### Calculated volume per atom, elastic constant C44 and Debye temperature of crystals of three elements

We calculated the volume per atom, elastic constant C44 and Debye temperature of 6 crystals of three elements with LDA, using SIESTA. The results are collected in the table.

| crystal | volume per atom (Å³) | C44 (GPa) | elastic Debye temperature (K) |
|---|---|---|---|
| LiGa2Ni (Heusler) | 11.97 | 103.6 | 400 |
| LiGa2Co (Heusler) | 11.78 | 110.9 | 422 |
| Ga2SbAs (P-4m2) | 25.34 | 45.7 | 289 |
| LiAlAg2 (Heusler) | 14.76 | 73.6 | 338 |
| CsCdCl3 (cubic perovskite) | 27.12 | 14.3 | 232 |
| MgCdSe2 (P-4m2) | 26.67 | 21.3 | 204 |

The volume per atom and the elastic constant C44 put these crystals in opposite orders, with no exception. Of the crystals in the table, CsCdCl3 has the largest volume per atom (27.12 Å³) and LiGa2Co the smallest (11.78 Å³). Densities calculated with LDA are usually slightly too high, because the volumes come out slightly smaller than measured.